**Crystals that contain selenium: effective hole mass, density and band gap**

The table lists effective hole mass, density and band gap for 8 crystals that contain selenium, all computed with r2SCAN in the unnamed plane-wave code.

\begin{tabular}{lrrr}
\hline
crystal & hole mass (mₑ) & density (g/cm³) & band gap (eV) \\
\hline
MgZnSe2 (R3m) & 0.4 & 4.20 & 2.2 \\
ZnBeTeSe (I-4m2) & 0.3 & 5.14 & 2.1 \\
Zn6Se5S (P31m) & 0.4 & 5.11 & 2.0 \\
ZnBeTeSe (Ima2) & 0.3 & 5.15 & 2.0 \\
ZnSe (P6\_3mc) & 0.3 & 5.27 & 1.9 \\
CdSe (wurtzite) & 0.3 & 5.50 & 1.1 \\
Bi2SeO2 (I4/mmm) & 0.5 & 9.44 & 0.8 \\
HfSe2 (P4\_2/nmc) & 0.3 & 7.83 & 0.5 \\
\hline
\end{tabular}

The band gap and the density tend to move in opposite directions: larger band gap, lower density. Compare ZnBeTeSe (I-4m2) and Zn6Se5S: the band gap of ZnBeTeSe (I-4m2) is larger (2.1 eV against 2.0 eV), while its density is higher (5.14 g/cm³ against 5.11 g/cm³). Mean band gap: 2.0 eV for the 5 crystals that contain zinc, 0.8 eV for the others. The band gap ranges from 0.5 eV for HfSe2 to 2.2 eV for MgZnSe2.